We calculated the ionisation energy and mean nearest-neighbour distance of 9 films that contain sulfur with PBE as implemented in GPAW, and the values are collected in the table.

```
crystal          crystal structure                    film  ionisation energy (eV)  mean nearest-neighbour distance (Å)
Pb5Se4S(100)                  Immm                   8.7 Å                   4.766                                2.850
Cu6Ag2SO3(0001)                  –  12 Å, S at the surface                   5.249                                1.969
Rh4Ir2S9(0001)                   –  8 Å, Ir at the surface                   5.257                                2.280
CdS(10-10)                  P6_3mc                  10.9 Å                   5.769                                2.487
ZnHgSeS(11-20)                P3m1                   6.2 Å                   5.903                                2.387
HfTiS4(010)                     Pc                  11.9 Å                   5.918                                2.403
ZnCd2S3(100)                 I-4m2                   8.1 Å                   5.968                                2.413
ScInS3(10-10)             P6_3/mmc                   7.2 Å                   6.112                                2.485
LiNbS3(11-20)                  R3c                   9.5 Å                   6.378                                2.313
```

The mean nearest-neighbour distance and the ionisation energy did not show any consistent trend with respect to each other in this set. The ionisation energy ranged from 4.766 eV for Pb5Se4S(100) to 6.378 eV for LiNbS3(11-20).